### Crystals that contain germanium: calculated mean nearest-neighbour distance, formation energy and density

Below, 11 crystals that contain germanium are listed together with their mean nearest-neighbour distance, formation energy and density, which were obtained from r2SCAN calculations in VASP.

```
crystal     structure  mean nearest-neighbour distance (Å)  formation energy (eV/atom)  density (g/cm³)
Pt8Si5Ge3          Pm                                2.432                     −0.6095           12.755
TiGeO4            I-4                                1.752                     −2.4892            2.491
HfGeO4           Amm2                                1.784                     −2.6552            3.751
Ru2Si3Ge        Pn-3m                                2.468                     −0.1378            6.443
HfSi2GeO8          P3                                1.650                     −2.8224            3.237
Si3Ge5           P3m1                                2.403                      0.0202            4.286
GeSn3Se4       I4/mmm                                2.905                     −0.3171            5.944
Ge2SnO6          C222                                1.753                     −1.6064            3.619
ZrTi3Si3Ge         Pm                                2.522                     −0.7739            5.136
Si2GeC2            Cm                                1.949                      0.0779            4.128
TiGeN2           R-3m                                2.167                     −0.5554            5.634
```

- Crystals with a larger mean nearest-neighbour distance tend to have a higher density as well.
- One exception is given by GeSn3Se4, whose mean nearest-neighbour distance (2.905 Å) is larger than that of Pt8Si5Ge3 (2.432 Å) while its density (5.944 g/cm³) is lower than that of Pt8Si5Ge3 (12.755 g/cm³).
- Although Pt8Si5Ge3 and Si3Ge5 have almost equal mean nearest-neighbour distances (2.432 Å and 2.403 Å), their densities are clearly different, at 12.755 g/cm³ and 4.286 g/cm³.